### Calculated lattice parameter a, density and formation energy of crystals of space group P4_2/mnm that contain oxygen

I run PBE calculations in GPAW for 9 crystals of space group P4_2/mnm that contain oxygen, and the table shows the resulting lattice parameter a, density and formation energy. The mean atomic mass is not a calculated result. It follows from the formula alone.

| crystal | mean atomic mass (u) | a (Å) | density (g/cm³) | formation energy (eV/atom) |
|---|---|---|---|---|
| WO2 | 71.9 | 4.9945 | 10.6 | −1.854 |
| VO2 | 27.6 | 4.6011 | 4.6 | −2.293 |
| GeO2 | 34.9 | 4.4876 | 5.9 | −1.599 |
| Ta2ZnO6 | 58.1 | 4.7994 | 8.2 | −2.504 |
| CrO2 | 28.0 | 4.4510 | 4.8 | −1.892 |
| MoO2 | 42.6 | 4.6657 | 6.1 | −1.753 |
| Cr2TeO6 | 36.4 | 4.5880 | 5.7 | −1.548 |
| ZrO2 | 41.1 | 4.8890 | 5.3 | −3.412 |
| MgTa2O6 | 53.6 | 4.7773 | 7.6 | −2.845 |

The lattice parameter a ranges from 4.4510 Å for CrO2 up to 4.9945 Å for WO2. On the whole, the lattice parameter a rises with the mean atomic mass: where the mean atomic mass is higher, the lattice parameter a tends to be larger too. Compare GeO2 with VO2. The mean atomic mass is 34.9 u for GeO2 and 27.6 u for VO2. The lattice parameter a is 4.4876 Å and 4.6011 Å. So GeO2 has the higher mean atomic mass and yet the smaller lattice parameter a. One more counterexample involves ZrO2 and MgTa2O6. For ZrO2 the mean atomic mass is 41.1 u, and for MgTa2O6 it is 53.6 u, so MgTa2O6 has the higher mean atomic mass, but the lattice parameter a of MgTa2O6 (4.7773 Å) is smaller than that of ZrO2 (4.8890 Å). Take CrO2 4.4510 Å, MoO2 4.6657 Å, WO2 4.9945 Å: one element moves down its group, and each step raises the lattice parameter a.